This table gives band gap, electron affinity and ionisation energy for 12 films that contain aluminium. They were computed in VASP 6.6.1 at the HSEsol level. All calculations use crystal structures relaxed previously with PBEsol.

\begin{tabular}{lrrrrr}
\hline
crystal & crystal structure & film & band gap (eV) & electron affinity (eV) & ionisation energy (eV) \\
\hline
Al4C3(11-20) & R-3m & 8.3 Å & 1.7 & 3.612 & 5.3 \\
Al3SbAs2(010) & Imm2 & 18.6 Å & 1.1 & 4.242 & 5.3 \\
Al4SbAs2P(11-20) & R3m & 10.2 Å & 1.0 & 4.468 & 5.5 \\
Sc2AlGaN4(11-20) & P3m1 & 8.3 Å & 3.1 & 1.978 & 5.1 \\
AlIn2Sb2As(11-20) & P3m1 & 6.6 Å & 0.7 & 4.568 & 5.3 \\
Al2AsP(100) & Pmn2\_1 & 9.9 Å & 1.5 & 4.571 & 6.0 \\
Al2PN(11-20) & P3m1 & 6.9 Å & 2.4 & 3.458 & 5.8 \\
AlSb(110) & zinc blende & 13.1 Å & 1.2 & 4.123 & 5.3 \\
Al2SbP(11-20) & P3m1 & 4.1 Å & 2.3 & 3.642 & 6.0 \\
Ga3AlN4(010) & Cm & 4.7 Å & 2.7 & 3.663 & 6.3 \\
Al2CS(11-20) & R3m & 3.4 Å & 2.6 & 2.714 & 5.3 \\
ScAlN2(110) & P4/mmm & 4.3 Å & 2.1 & 2.100 & 4.2 \\
\hline
\end{tabular}

Crystals with a larger electron affinity mostly have a smaller band gap. Ga3AlN4(010) departs from this pattern relative to ScAlN2(110). Its electron affinity is larger, 3.663 eV against 2.100 eV, while its band gap is larger, 2.7 eV against 2.1 eV. Splitting the table gives a mean band gap of 1.1 eV for the 4 crystals that contain arsenic and 2.3 eV for all others.